Listed below are lattice parameter a and density for 14 crystals with the rock-salt structure. None of the values is measured, since all come from SevenNet-0 calculations in SevenNet 0.13.0.

| crystal | a (Å) | density (g/cm³) |
|---|---|---|
| WC | 4.394 | 15.34 |
| TaC | 4.485 | 14.21 |
| GdN | 4.998 | 9.11 |
| LaO | 5.163 | 7.47 |
| ScSe | 5.478 | 5.01 |
| TiTe | 5.592 | 6.67 |
| CeS | 5.688 | 6.21 |
| ThS | 5.710 | 9.42 |
| ErAs | 5.773 | 8.36 |
| YAs | 5.844 | 5.45 |
| ScSb | 5.914 | 5.35 |
| SnSe | 6.059 | 5.90 |
| InTe | 6.305 | 6.42 |
| BaTe | 7.076 | 4.97 |

In most cases, a larger lattice parameter a goes with a lower density. One exception concerns InTe and ScSe. Of the two, InTe has the larger lattice parameter a, at 6.305 Å compared with 5.478 Å. Its density of 6.42 g/cm³ is nevertheless higher than the 5.01 g/cm³ found for ScSe. The tendency also fails for ThS and LaO. Of the two, ThS has the larger lattice parameter a, at 5.710 Å, while LaO has 5.163 Å. The density of ThS, at 9.42 g/cm³, is higher than that of LaO, at 7.47 g/cm³. Across the table, the density is highest for WC and lowest for BaTe. The two values are 15.34 g/cm³ and 4.97 g/cm³.